The table lists density and volume per atom for 9 crystals of two elements, calculated with SevenNet-l3i5 in SevenNet. The calculations do not produce the mean atomic mass. The formula determines it.

```
crystal    structure  density (g/cm³)  volume per atom (Å³)  mean atomic mass (u)
Ge2Sn          P-3m1            5.339                  27.4                  88.0
TmCd       CsCl type            9.199                  25.4                 140.7
CaPd2    cubic Laves            7.207                  19.4                  84.3
TiSi           I-4m2            4.001                  15.8                  38.0
Ta2C       CdI2 type           14.748                  14.0                 124.6
Mn3Ge       P6_3/mmc            8.150                  12.1                  59.4
TaCo3           R-3m           12.354                  12.0                  89.4
BeO         P4_2/mnm            2.847                   7.3                  12.5
FeB4            Pnnm            4.643                   7.1                  19.8
```

The density ranges from 2.847 g/cm³ for BeO to 14.748 g/cm³ for Ta2C. Sorting by mean atomic mass roughly sorts by density too: the higher the mean atomic mass, the higher the density, on the whole. Exceptions exist, among them Ge2Sn and Mn3Ge. The mean atomic mass of Ge2Sn is higher (88.0 u versus 59.4 u), while its density is lower (5.339 g/cm³ versus 8.150 g/cm³). The volume per atom explains why Ge2Sn is less dense than Mn3Ge despite its heavier atoms. It reaches 27.4 Å³ for Ge2Sn and only 12.1 Å³ for Mn3Ge. Density is mean atomic mass divided by this volume, so the volume difference decides the result. With almost equal mean atomic masses (88.0 u and 89.4 u), Ge2Sn and TaCo3 still differ clearly in density: 5.339 g/cm³ against 12.354 g/cm³.